## Point defects in crystals that contain silicon: gap between filled and empty levels and maximum atomic spin moment

We used GPAW with PBEsol+D3(BJ) to calculate the gap between filled and empty levels and maximum atomic spin moment of 9 point defects in crystals that contain silicon. The table shows what came out. All crystal structures come from an earlier relaxation with PBEsol.

| crystal | crystal structure | defect | gap between filled and empty levels (eV) | max. spin moment of an atom (μB) |
|---|---|---|---|---|
| Si3N4 | P31c | Si vacancy (site 2 of 2), cell of 27 atoms | 0.000 | 0.32 |
| Si2GeN4 | I-42d | Ga-doped, cell of 28 atoms | 0.000 | 0.05 |
| Si3GeO8 | P2/m | 6.25% P | 0.127 | 0.28 |
| Si2GeO6 | C2 | Bi-doped, cell of 36 atoms | 0.424 | 0.14 |
| Mg2SiO4 | P-3m1 | 12.5% N | 0.369 | 0.27 |
| SiGeN2O | P2_1 | 25% F | 0.466 | 0.22 |
| SiGe3O8 | C2 | In-doped, cell of 48 atoms | 0.000 | 0.13 |
| SrSi6N8 | Imm2 | 12.5% C | 0.334 | 0.21 |
| SiO2 | P1 | 12.5% N | 0.515 | 0.28 |

On average, the gap between filled and empty levels is 0.317 eV for the 6 crystals that contain oxygen and 0.111 eV for the rest. Knowing the maximum atomic spin moment of a crystal in this table does not tell us much about its gap between filled and empty levels.